### Maximum zone-centre phonon frequency without LO shift, minimum optical phonon frequency and elastic constant C44 calculated for crystals that contain sulfur

This table records the calculated maximum zone-centre phonon frequency without LO shift, minimum optical phonon frequency and elastic constant C44 for 18 crystals that contain sulfur. All calculations were done with PET-OMAD-S in UPET.

```
crystal      structure  max. phonon at Γ, no LO shift (cm⁻¹)  min. optical phonon at Γ (cm⁻¹)  C44 (GPa)
Cd5Se4S          I-4m2                                   257                            33.47         22
Cd6Te3Se2S        P3m1                                   266                            18.61         12
NaYS2             R-3m                                   273                           125.54         29
Zn3CdSe3S          R3m                                   280                            56.29         22
Zn3TeS2          I-4m2                                   300                            57.87         37
Ba2SbPS6         Fm-3m                                   310                          -119.04         30
Zn2Cd3Se2S3        R3m                                   325                            28.79         17
GaCuS2           I-42d                                   351                            78.09         49
Mg4TeSe2S         P3m1                                   358                            25.99          9
GaIn4CuS8        F-43m                                   365                            39.54          4
MgHgS2          P6_3mc                                   371                            21.65         13
LiInS2           I-42d                                   376                            82.32         23
Mg3HgS4          P-4m2                                   377                            36.34         25
NaTiS2            R-3m                                   385                           151.82         39
AlAgS2           I-42d                                   432                            35.30         20
NaLiS           P4/nmm                                   445                           138.66         26
ZnBeS2           P-4m2                                   570                           145.10         60
Ta2CS             R-3m                                   694                           141.59         66
```

Ta2CS gave the highest elastic constant C44 of all the crystals listed (66 GPa), and GaIn4CuS8 gave the lowest elastic constant C44 (4 GPa). Across the table, the minimum optical phonon frequency was generally higher for crystals whose elastic constant C44 was higher. Against this tendency, Ba2SbPS6 had a higher elastic constant C44 than GaIn4CuS8 (30 GPa against 4 GPa) but a minimum optical phonon frequency that was lower (-119.04 cm⁻¹ against 39.54 cm⁻¹). The 5 crystals that contain selenium had a mean elastic constant C44 of 16 GPa, against 32 GPa for the remaining crystals. In the table of phonon frequencies, negative values were used to mark imaginary frequencies. Any structure with such a value was taken to be unstable in the form given.